We calculated minimum direct gaps for 8 crystals that contain sulfur. The runs used PBE+D3(BJ) in CP2K 2026.2. Results are in the table. All geometries come from a prior relaxation with PBEsol. Unlike the other columns, mean atomic mass is not a calculated value. It is set by the formula.

```
crystal	minimum direct gap (eV)	mean atomic mass (u)
MgS (rock salt)	3.7	28.18
Mg5SeS4 (R3m)	2.6	32.87
MgZn3CdS5 (R3m)	1.7	49.32
NaS (P-62m)	1.7	27.52
CdPbS2 (R-3m)	1.1	95.93
Mg2Cd2HgS5 (R3m)	0.9	63.43
CuSbS2 (Pnma)	0.9	62.36
Zn7CdTe2S6 (P3m1)	0.2	63.60
```

The minimum direct gap of MgS is the largest in the set (3.7 eV). The minimum direct gap of Zn7CdTe2S6 is the smallest (0.2 eV). The trend is negative. Crystals whose minimum direct gap is larger usually show a lower mean atomic mass. The trend fails for Mg5SeS4 and NaS. Of the two, Mg5SeS4 has the larger minimum direct gap, at 2.6 eV against 1.7 eV. Yet its mean atomic mass of 32.87 u is higher than the 27.52 u of NaS. Mean minimum direct gap: 1.0 eV for the 4 crystals that contain cadmium, 2.2 eV for the rest.